Crystals with the fluorite structure: density and lattice parameter a

The table below lists the density and lattice parameter a of 17 crystals with the fluorite structure, calculated with PBE in CP2K 2026.2. The column for mean atomic mass needs no calculation, since it follows from the chemical formula.

| crystal | density (g/cm³) | mean atomic mass (u) | a (Å) |
|---|---|---|---|
| AuGe2 | 9.08 | 114.08 | 6.30 |
| SrI2 | 4.27 | 113.81 | 8.10 |
| TaSi2 | 7.09 | 79.04 | 6.06 |
| NiCu2 | 7.41 | 61.93 | 5.50 |
| SiGe2 | 4.76 | 57.78 | 6.23 |
| CeO2 | 6.96 | 57.37 | 5.48 |
| SrCl2 | 2.97 | 52.84 | 7.08 |
| SnF2 | 5.00 | 52.24 | 5.93 |
| CdF2 | 6.00 | 50.14 | 5.50 |
| SrF2 | 4.08 | 41.87 | 5.89 |
| ZrO2 | 6.06 | 41.07 | 5.13 |
| CoSi2 | 4.97 | 38.37 | 5.36 |
| CdH2 | 5.62 | 38.14 | 5.13 |
| NbH2 | 6.69 | 31.64 | 4.55 |
| SrH2 | 2.93 | 29.88 | 5.88 |
| CaF2 | 3.04 | 26.02 | 5.55 |
| SiO2 | 4.14 | 20.03 | 4.59 |

The lattice parameter a ranges from 4.55 Å for NbH2 to 8.10 Å for SrI2. As a rule, though with some exceptions, the crystals with the larger lattice parameters a also have the higher mean atomic masses. Not every pair follows the pattern. For CaF2 and ZrO2, the lattice parameters a are 5.55 Å and 5.13 Å, so CaF2 has the larger lattice parameter a, yet the mean atomic masses are 26.02 u and 41.07 u, and the mean atomic mass of CaF2 is the lower one. The 4 crystals that contain strontium have a mean lattice parameter a of 6.74 Å, and the others one of 5.49 Å.